**Band gap and electron affinity in films with (001) faces**

The table lists the band gap and electron affinity of 11 films with (001) faces, calculated with HSE06@PBE in GPAW. These calculations used structures relaxed in advance with PBEsol.

```
crystal,crystal structure,film,band gap (eV),electron affinity (eV)
Si(001),diamond,"10.9 Å, H-capped",1.8,3.536
GaInO3(001),C2/m,11.8 Å,2.2,5.743
ZnO(001),rock salt,12.8 Å,2.6,3.987
BaO(001),rock salt,11.2 Å,3.3,0.927
MgS(001),rock salt,7.8 Å,3.9,2.360
SiO2(001),rutile,8.1 Å,4.6,3.652
ZrO2(001),–,"8 Å, Zr at the surface",5.0,1.417
CsCl(001),rock salt,10.3 Å,5.9,0.890
LaNbO4(001),I4_1/a,5.7 Å,6.2,1.689
KF(001),rock salt,21.2 Å,7.2,0.650
LiF(001),rock salt,4.0 Å,8.7,0.766
```

The table shows a tendency for the electron affinity and the band gap to vary in opposite directions. ZnO(001) departs from this tendency: its electron affinity is larger than that of Si(001) (3.987 eV against 3.536 eV), yet its band gap is larger (2.6 eV against 1.8 eV). The electron affinity is largest for GaInO3(001), at 5.743 eV, and smallest for KF(001), at 0.650 eV.